Poisson's ratio, Debye temperature and volume per atom of crystals of space group P2_1/c

We calculated the Poisson's ratio, Debye temperature and volume per atom of 7 crystals of space group P2_1/c. The method was PET-MAD-S 1.6, and the program was UPET.

| crystal | Poisson's ratio | elastic Debye temperature (K) | volume per atom (Å³) |
|---|---|---|---|
| WMoO4 | 0.274 | 611 | 10.98 |
| BeAgN | 0.339 | 362 | 11.56 |
| HfWO4 | 0.355 | 424 | 11.91 |
| WMoC | 0.328 | 429 | 12.44 |
| BeInN | 0.237 | 384 | 13.69 |
| Na3YF6 | 0.282 | 345 | 14.04 |
| IrSnSe | 0.258 | 304 | 20.35 |

Of all crystals here, IrSnSe has the largest volume per atom. Its value is 20.35 Å³. The smallest volume per atom belongs to WMoO4, with 10.98 Å³. As a rule, the volume per atom is smaller where the Debye temperature is higher. The rule does not always hold. Among the departures from this tendency is WMoC. Its Debye temperature of 429 K exceeds the 362 K of BeAgN, whereas its volume per atom (12.44 Å³) is larger than the 11.56 Å³ found for BeAgN. Of the crystals here, 3 contain tungsten. For them the mean volume per atom is 11.78 Å³, against 14.91 Å³ for the others.